**Minimum direct gaps across a set of crystals that contain tungsten**

For this exercise we calculated the minimum direct gaps of 10 crystals that contain tungsten with PBE+D3(BJ), using GPAW 26.7.0, and collected the results in the table. The column with the mean atomic mass comes straight from the formula, not from the calculations.

```
crystal           mean atomic mass (u)  minimum direct gap (eV)
WMo3Se7S (Cm)                    88.05                      1.2
W4TeS7 (P3m1)                    90.62                      1.0
W4Se7S (P3m1)                   110.02                      1.1
WMoTe4 (C2/m)                   131.70                      0.9
WMo4S10 (Cm)                     59.22                      1.2
WTeSe (Pnma)                    130.14                      0.9
WMo3SeS7 (P3m1)                  64.59                      1.2
WS3 (P-42_1m)                    70.00                      1.1
W3MoTe8 (Pmm2)                  139.02                      0.7
W2MoSe2S4 (P3m1)                 83.31                      1.4
```

Crystals with a larger minimum direct gap mostly have a lower mean atomic mass, although this is a tendency rather than a strict rule. Compare WMo3Se7S with WS3. Although WMo3Se7S has the larger minimum direct gap of the two (1.2 eV against 1.1 eV), its mean atomic mass of 88.05 u is higher than the 70.00 u of WS3.

One more exception: the minimum direct gap is larger for W2MoSe2S4 (1.4 eV) than for WMo4S10 (1.2 eV), but the mean atomic mass of W2MoSe2S4, 83.31 u, is higher than the 59.22 u found for WMo4S10. The 7 crystals that contain sulfur have a mean minimum direct gap of 1.2 eV, the others one of 0.8 eV. Of the crystals in the table, W2MoSe2S4 has the largest minimum direct gap, 1.4 eV, and W3MoTe8 has the smallest, 0.7 eV.